Computed formation energy and mean nearest-neighbour distance for a set of crystals that contain zinc

The table holds formation energy and mean nearest-neighbour distance for 16 crystals that contain zinc. The values come from PBE calculations run in SIESTA.

```
crystal     structure  formation energy (eV/atom)  mean nearest-neighbour distance (Å)
Zn3HgTe4          R3m                       -0.29                               2.7323
ZnCdO2            R3m                       -1.31                               2.0484
CaZn2CdO4          Pm                       -1.71                               2.0691
MgZnGaCuS4        I-4                       -0.86                               2.3596
Ti6ZnSn         P-6m2                       -0.22                               2.8914
NaYZn6P5         I4mm                       -0.31                               2.5650
Na2MnZnO4       P-6m2                       -1.38                               1.9745
ZnO          wurtzite                       -1.52                               1.9978
ZnCdTe2          P3m1                       -0.34                               2.7596
ZnS          wurtzite                       -0.92                               2.3735
ZnCdO2          P-6m2                       -1.16                               2.1576
ZnHg4Te3S2        R3m                       -0.27                               2.6795
MgZn2        P6_3/mmc                       -0.16                               2.6986
CaZnC2O6          R-3                       -1.97                               1.4969
Zr2V3Zn          R-3m                       -0.04                               2.7152
ZnGe3O4          Cmmm                       -0.86                               2.2871
```

The largest mean nearest-neighbour distance in the table belongs to Ti6ZnSn (2.8914 Å), the smallest to CaZnC2O6 (1.4969 Å). Crystals with a larger mean nearest-neighbour distance mostly have a higher formation energy as well. ZnCdTe2 and ZnHg4Te3S2 do not fit. The mean nearest-neighbour distance is larger for ZnCdTe2 (2.7596 Å against 2.6795 Å), while the formation energy of ZnCdTe2 is lower (-0.34 eV/atom against -0.27 eV/atom).